## Computed minimum direct gap and mean nearest-neighbour distance of crystals that contain indium

We computed minimum direct gap and mean nearest-neighbour distance with PBE in VASP for 17 crystals that contain indium, and the table gives the results.

| crystal | minimum direct gap (eV) | mean nearest-neighbour distance (Å) |
|---|---|---|
| ScAlGaInN4 (Cm) | 2.0 | 2.1455 |
| NaInS2 (R-3m) | 2.0 | 2.7298 |
| Al2GaInN4 (I-4) | 1.9 | 1.9487 |
| In5S5Cl (P2_1/m) | 1.4 | 2.6591 |
| Y3Al3In2N8 (Pm) | 1.3 | 2.0246 |
| InAlN2 (P-6m2) | 1.1 | 2.0663 |
| ScAl2In2N5 (R3m) | 1.1 | 1.9938 |
| Cs2InAgCl6 (Fm-3m) | 1.0 | 2.8277 |
| AlGa3In2N6 (Cm) | 1.0 | 1.9678 |
| Ga2InN3 (Cmc2_1) | 0.9 | 2.0058 |
| Ga2InBN4 (P3m1) | 0.7 | 1.8326 |
| In2Se3 (Cc) | 0.6 | 2.6012 |
| LuIn2N3 (Immm) | 0.5 | 2.3474 |
| Na2In2SeO3 (Imm2) | 0.5 | 2.2607 |
| Ga2In3BN6 (Cm) | 0.4 | 1.8905 |
| YSc3In3N7 (I4mm) | 0.3 | 2.2749 |
| AlIn3As3P (Amm2) | 0.2 | 2.5355 |

In this table, the mean nearest-neighbour distance and the minimum direct gap show no clear relation to each other. Compare Al2GaInN4 and AlGa3In2N6: almost equal in mean nearest-neighbour distance (1.9487 Å against 1.9678 Å), but well apart in minimum direct gap (1.9 eV against 1.0 eV).

Keep in mind that some of these crystals exist only on paper, and calculations like these cannot show whether all of them can be made.